Calculations with MACE-MPA-0+D3(BJ) in MACE supplied the volume per atom, transverse speed of sound, longitudinal speed of sound and density of the 15 crystals that contain calcium shown in the table.

\begin{tabular}{lrrrr}
\hline
crystal & volume per atom (Å³) & transverse speed of sound (km/s) & longitudinal speed of sound (km/s) & density (g/cm³) \\
\hline
CaMg7Si4 (P-43m) & 21.3 & 3.980 & 6.9 & 2.10 \\
Ca3SiS (Imma) & 27.1 & 2.816 & 5.3 & 2.21 \\
Ca6SiGeO2 (Fm-3m) & 21.0 & 3.982 & 6.5 & 2.96 \\
SrCa2S3 (P-3m1) & 23.9 & 3.577 & 6.0 & 3.06 \\
CaBeO4 (P2\_1/c) & 9.6 & 3.874 & 7.5 & 3.25 \\
SrCaO4 (C2/m) & 13.9 & 2.868 & 5.9 & 3.82 \\
SrCaO2 (R-3m) & 15.4 & 3.988 & 6.7 & 4.31 \\
BaCaO4 (P2\_1/c) & 15.4 & 2.620 & 5.4 & 4.34 \\
CaZn3O4 (Pmm2) & 13.3 & 2.357 & 5.6 & 4.70 \\
CaSbAsO6 (P312) & 12.6 & 3.563 & 6.4 & 4.88 \\
BaCaZr2O6 (Fm-3m) & 14.7 & 4.116 & 7.3 & 5.16 \\
SrCaOsH6 (F-43m) & 11.2 & 2.763 & 4.7 & 5.35 \\
Ba5CaSb2N2 (I4/mmm) & 30.8 & 2.145 & 3.6 & 5.39 \\
CaCdSn2O6 (R3) & 13.4 & 2.927 & 5.8 & 6.02 \\
CaHgO2 (R-3m) & 17.4 & 1.485 & 3.8 & 6.49 \\
\hline
\end{tabular}

On the whole, the transverse speed of sound increases with the longitudinal speed of sound, though the trend admits exceptions. Take CaBeO4 and SrCaO2. The longitudinal speed of sound of CaBeO4 is higher, 7.5 km/s against 6.7 km/s, but its transverse speed of sound, 3.874 km/s, is lower than that of SrCaO2, 3.988 km/s. Among the crystals listed, BaCaZr2O6 has the highest transverse speed of sound, at 4.116 km/s, and CaHgO2 the lowest transverse speed of sound, at 1.485 km/s.